**Calculated mean nearest-neighbour distance, formation energy, density and density of states near the Fermi level of crystals that contain nitrogen**

I ran PBEsol calculations in VASP for 12 crystals that contain nitrogen, and the table gives the resulting mean nearest-neighbour distance, formation energy, density and density of states near the Fermi level.

| crystal | structure | mean nearest-neighbour distance (Å) | formation energy (eV/atom) | density (g/cm³) | DOS within 0.2 eV of the Fermi level (states/eV per atom) |
|---|---|---|---|---|---|
| HfTi2CrN4 | Cmmm | 2.0979 | -1.5841 | 8.30 | 0.4 |
| HfVSiN | R3m | 2.2056 | -0.9391 | 8.71 | 0.6 |
| Ga2In2SbN3 | Pm | 2.1222 | -0.0562 | 6.74 | 0.1 |
| CrMo3CN3 | Pm | 2.1038 | -0.5163 | 8.61 | 0.5 |
| AlCuIN | R3m | 2.1030 | 0.1671 | 5.36 | 0.4 |
| TiV2MoN4 | P3m1 | 2.0758 | -1.2307 | 6.93 | 0.5 |
| Al2GaAsN4 | P-42m | 1.9435 | -0.5377 | 4.47 | 0.2 |
| MnN | rock salt | 2.0214 | -0.3681 | 6.93 | 0.6 |
| HfNbN2 | P4/mmm | 2.2166 | -1.5978 | 11.40 | 0.4 |
| ZrN | WC type | 2.3039 | -1.5701 | 7.23 | 0.7 |
| TaCrN2 | Cm | 2.0609 | -0.6347 | 9.88 | 0.6 |
| Zr2Hf3N5 | Immm | 2.2351 | -1.9798 | 11.36 | 0.3 |

On the whole, the formation energy runs against the density: where the density is higher, the formation energy is usually lower. This does not hold for CrMo3CN3 and TiV2MoN4. Although the density of CrMo3CN3 is higher (8.61 g/cm³ compared with 6.93 g/cm³), its formation energy is higher (-0.5163 eV/atom compared with -1.2307 eV/atom). Of the crystals listed, AlCuIN has the highest formation energy, at 0.1671 eV/atom, while Zr2Hf3N5 has the lowest, at -1.9798 eV/atom. A mean formation energy of -1.5252 eV/atom is found for the 4 crystals that contain hafnium, compared with -0.5933 eV/atom for the remainder.